Table of formation energy and maximum atomic spin moment for crystals that contain copper

This section records the formation energy and maximum atomic spin moment calculated for 10 crystals that contain copper. All values came from r2SCAN+rVV10 calculations carried out in the unnamed code.

<table>
<tr><th>crystal</th><th>formation energy (eV/atom)</th><th>max. spin moment of an atom (μB)</th></tr>
<tr><td>CrCuBr4 (P2/m)</td><td>-0.976</td><td>3.008</td></tr>
<tr><td>Sr3Fe2CuO6 (P4/mmm)</td><td>-2.184</td><td>3.252</td></tr>
<tr><td>ZnCuO2 (P-4m2)</td><td>-1.059</td><td>0.620</td></tr>
<tr><td>FeCuC2O6 (R-3)</td><td>-1.372</td><td>3.777</td></tr>
<tr><td>MnCdCu4Sn2S8 (Amm2)</td><td>-0.623</td><td>4.161</td></tr>
<tr><td>CuRh (WC type)</td><td>0.095</td><td>0.527</td></tr>
<tr><td>Cu4SiGeSn2O12 (R3)</td><td>-1.472</td><td>0.729</td></tr>
<tr><td>NiCu3O4 (Fmmm)</td><td>-0.869</td><td>0.643</td></tr>
<tr><td>MgCd3Cu2O6 (P31m)</td><td>-1.166</td><td>0.632</td></tr>
<tr><td>K2CuCl4 (P4/mmm)</td><td>-1.654</td><td>0.555</td></tr>
</table>

Within this table, the maximum atomic spin moment showed no consistent dependence on the formation energy. Of the crystals in the table, CuRh had the highest formation energy, at 0.095 eV/atom, and Sr3Fe2CuO6 the lowest, at -2.184 eV/atom. The 6 crystals that contain oxygen had a mean formation energy of -1.354 eV/atom, compared with -0.789 eV/atom for the others.